**Table of band gaps for crystals that contain oxygen**

For 17 crystals that contain oxygen, the band gaps given here come from DD-r2SCANH calculations run in VASP. Before these calculations, all structures had been relaxed with PBEsol. The mean atomic mass needs no calculation of the crystal and is derived from the formula alone.

| crystal | structure | band gap (eV) | mean atomic mass (u) |
|---|---|---|---|
| Na2BH4ClO4 | P4/nmm | 9.33 | 13.36 |
| Li3PO4 | I-42m | 10.34 | 14.47 |
| Na2ScH4ClO4 | P4/nmm | 8.53 | 16.20 |
| Al2O3 | R-3c | 9.84 | 20.39 |
| Na2InH4ClO4 | P4/nmm | 7.37 | 22.02 |
| MgZnGeO4 | Imma | 5.10 | 32.33 |
| SrTiO3 | Amm2 | 3.70 | 36.70 |
| Zn2GeO4 | spinel | 4.18 | 38.20 |
| BaMg2O3 | Immm | 5.87 | 38.99 |
| ZrHfMo4O16 | C2/m | 5.18 | 41.34 |
| LaAl2BiO6 | P-3m1 | 3.98 | 49.78 |
| NaTaO3 | cubic perovskite | 4.26 | 50.39 |
| SrSnO3 | R-3c | 4.74 | 50.87 |
| KTaO3 | cubic perovskite | 4.01 | 53.61 |
| PbTiO3 | Amm2 | 3.21 | 60.61 |
| KTaO2 | P6_3/mmc | 2.27 | 63.01 |
| TaAgO3 | cubic perovskite | 3.65 | 67.36 |

The band gap of Li3PO4, 10.34 eV, is the largest band gap listed, while that of KTaO2, 2.27 eV, is the smallest band gap. Crystals with a larger band gap mostly have a lower mean atomic mass, though not without exception. SrSnO3 and SrTiO3 go against this tendency: SrSnO3 has the larger band gap (4.74 eV against 3.70 eV), yet its mean atomic mass is higher (50.87 u against 36.70 u). SrTiO3 and TaAgO3 nearly match in band gap, at 3.70 eV and 3.65 eV, while their mean atomic masses of 36.70 u and 67.36 u are well apart. Averaged over the 3 crystals that contain chlorine, the band gap is 8.41 eV, compared with 5.02 eV for the rest.